Band gap, volume per atom and lattice parameter b in a set of crystals of space group Pbcm that contain oxygen

This entry holds the band gap, volume per atom and lattice parameter b of 7 crystals of space group Pbcm that contain oxygen, as calculated with PBEsol in the unnamed plane-wave code.

```
crystal    band gap (eV)  volume per atom (Å³)  b (Å)
ZnSiO3              3.45                 14.00  10.91
NbTlO3              2.98                 17.69  10.18
VTlO3               2.76                 16.31  10.96
Lu3Si5N9O           2.67                 11.53  16.05
Y3Si5N9O            2.53                 11.83  16.13
Al3Si5N9O           1.26                 10.24  15.86
TlBiO3              0.00                 17.25  10.50
```

Of all entries, Y3Si5N9O shows the largest lattice parameter b (16.13 Å) and NbTlO3 the smallest (10.18 Å). There is a tendency for the volume per atom to go down as the lattice parameter b goes up, with some exceptions.

Y3Si5N9O and Al3Si5N9O go against this tendency. Y3Si5N9O has the larger lattice parameter b (16.13 Å against 15.86 Å), yet its volume per atom is larger (11.83 Å³ against 10.24 Å³). The mean lattice parameter b is 16.01 Å for the 3 crystals that contain nitrogen and 10.64 Å for the rest.

With PBEsol, calculated band gaps tend to come out smaller than the measured values.